We calculated the maximum atomic spin moment and change in volume per atom of 11 point defects in crystals that contain cobalt at the PBEsol level with VASP 6.6.1. The values are listed in the table below.

```
crystal    crystal structure                      defect  max. spin moment of an atom (μB)  change in volume (%)
MnCo2Sn              Heusler                      25% Ga                             3.232                  -3.3
Al2CoCu               P4/mmm                    12.5% Mn                             3.112                  -0.1
FeCo               CsCl type  Mn-doped, cell of 32 atoms                             3.009                   0.2
CoNi2                 I4/mmm  Fe-doped, cell of 27 atoms                             2.590                   0.3
Co3Rh                  P-6m2                      25% Pd                             1.732                   0.4
YCo5                  P6/mmm                    3.33% Zn                             1.453                   0.5
Fe3CoB4                 Amm2  Mn-doped, cell of 24 atoms                             1.781                   0.6
NbAl2Co               P4/mmm                    12.5% Hf                             0.691                   0.8
VCoSb           half-Heusler  Mo-doped, cell of 24 atoms                             1.305                   0.9
Co3Ni3Pt2               P4mm                    16.7% Zn                             1.757                   1.4
FeCo7                 P4/mmm                    14.3% Au                             2.424                   7.8
```

As a rule, though not in every case, the change in volume per atom is smaller for crystals whose maximum atomic spin moment is larger. FeCo7 with 14.3% Au and YCo5 with 3.33% Zn provide a counterexample. The maximum atomic spin moment of FeCo7 with 14.3% Au is larger (2.424 μB against 1.453 μB), but the change in volume per atom of FeCo7 with 14.3% Au is larger (7.8 % against 0.5 %). A mean change in volume per atom of 2.9 % is found for the 3 crystals that contain iron, and a mean of 0.1 % for all others.